The table below gives calculated density, longitudinal speed of sound and bulk modulus for 9 crystals of space group P-3m1 that contain oxygen, obtained with MACE-MPA-0+D3(BJ) as implemented in MACE 0.3.16.

| crystal | density (g/cm³) | longitudinal speed of sound (km/s) | bulk modulus (GPa) |
|---|---|---|---|
| SrCaO2 | 4.3 | 6.7 | 100.2 |
| BaHfP2O8 | 4.6 | 5.1 | 68.5 |
| BaHfAs2O8 | 5.0 | 4.8 | 64.9 |
| Sr3ZrTi2O9 | 5.1 | 7.7 | 169.7 |
| LaLuAl2O6 | 6.3 | 6.2 | 157.8 |
| Li2MgO2 | 2.7 | 9.1 | 115.9 |
| BaHfSb2O8 | 5.3 | 4.1 | 64.9 |
| Ba3Zr2TiO9 | 6.1 | 6.8 | 157.6 |
| Ba3Hf2SnO9 | 7.9 | 6.0 | 155.2 |

The highest longitudinal speed of sound in the table belongs to Li2MgO2 (9.1 km/s), and the lowest to BaHfSb2O8 (4.1 km/s). Sorting the table by bulk modulus shows that the longitudinal speed of sound is mostly higher where the bulk modulus is higher, though not in every case. LaLuAl2O6 and Li2MgO2 go against this tendency. The bulk modulus of LaLuAl2O6 is higher (157.8 GPa compared with 115.9 GPa), but its longitudinal speed of sound, at 6.2 km/s, is lower than the 9.1 km/s of Li2MgO2.